Calculations with PBEsol in Quantum ESPRESSO 7.5 gave the electron affinity, band gap and ionisation energy of the 15 films with (11-20) faces listed here.

\begin{tabular}{lrrrrr}
\hline
crystal & crystal structure & film & electron affinity (eV) & band gap (eV) & ionisation energy (eV) \\
\hline
AlH3(11-20) & R-3c & 6.6 Å & 4.02 & 2.155 & 6.2 \\
Si3Ge2Sn(11-20) & P3m1 & 4.0 Å, H-capped & 3.02 & 1.970 & 5.0 \\
ScGaN2(11-20) & P3m1 & 10.1 Å & 2.44 & 1.952 & 4.4 \\
CaPbTeS(11-20) & – & 9 Å, S at the surface & 3.13 & 1.467 & 4.6 \\
Cd5TeS4(11-20) & R3m & 8.4 Å & 4.26 & 1.394 & 5.7 \\
SiGe3(11-20) & P3m1 & 7.9 Å, H-capped & 3.33 & 1.360 & 4.7 \\
ScAlN2(11-20) & R-3m & 6.0 Å & 2.84 & 1.203 & 4.0 \\
SiGe2Sn3(11-20) & P3m1 & 6.4 Å, H-capped & 3.67 & 1.030 & 4.7 \\
Al2Ga5In3N10(11-20) & – & 8 Å, Al at the surface & 4.55 & 1.017 & 5.6 \\
Si5Ge4C(11-20) & R3m & 3.8 Å & 4.50 & 0.575 & 5.1 \\
BaAlSiH(11-20) & P3m1 & 10.8 Å & 3.29 & 0.449 & 3.7 \\
AlGa4AsP4(11-20) & R3m & 5.8 Å & 5.08 & 0.303 & 5.4 \\
VGe2Sb(11-20) & R3m & 3.6 Å & 4.49 & 0.300 & 4.8 \\
Bi(11-20) & R-3m & 6.8 Å & 4.34 & 0.155 & 4.5 \\
GaAlN2(11-20) & R-3m & 7.3 Å & 4.53 & 0.000 & 4.6 \\
\hline
\end{tabular}

Of the crystals listed, AlH3(11-20) had the largest band gap, 2.155 eV, and GaAlN2(11-20) had the smallest band gap, 0.000 eV. A larger band gap mostly went together with a smaller electron affinity. The tendency did not hold for AlH3(11-20) and ScAlN2(11-20). With a larger band gap (2.155 eV against 1.203 eV), AlH3(11-20) nevertheless had the larger electron affinity of the two (4.02 eV against 2.84 eV).